Calculated density and volume per atom of crystals of space group R-3m

Using PBEsol in VASP, we calculated the density and volume per atom of 10 crystals of space group R-3m, and the results are collected in the table below. The mean atomic mass in the table is not a calculated result, but follows directly from each formula.

| crystal | density (g/cm³) | mean atomic mass (u) | volume per atom (Å³) |
|---|---|---|---|
| Ta2Mo3 | 13.338 | 129.95 | 16.178 |
| SnPbSe2 | 7.343 | 120.96 | 27.356 |
| TaNbCo4 | 11.581 | 84.93 | 12.178 |
| CoRu | 11.160 | 80.00 | 11.904 |
| LaNi3 | 8.946 | 78.75 | 14.617 |
| KCd4P3 | 5.077 | 72.71 | 23.783 |
| CuAgCl2 | 5.671 | 60.58 | 17.737 |
| CsRbH2 | 3.235 | 55.10 | 28.283 |
| Al4CoRu | 4.771 | 44.66 | 15.540 |
| KRhO2 | 5.830 | 43.50 | 12.391 |

The density spans the range from 3.235 g/cm³ for CsRbH2 to 13.338 g/cm³ for Ta2Mo3. On the whole, crystals with a higher density also have a higher mean atomic mass, though the rule is not strict. The comparison of CoRu with SnPbSe2 goes against the trend. With 11.160 g/cm³ to 7.343 g/cm³, CoRu has the higher density, but with 80.00 u to 120.96 u, its mean atomic mass is the lower of the two. Although its atoms are heavier, SnPbSe2 is less dense than CoRu. This comes down entirely to space: each atom in SnPbSe2 occupies 27.356 Å³, compared with 11.904 Å³ in CoRu.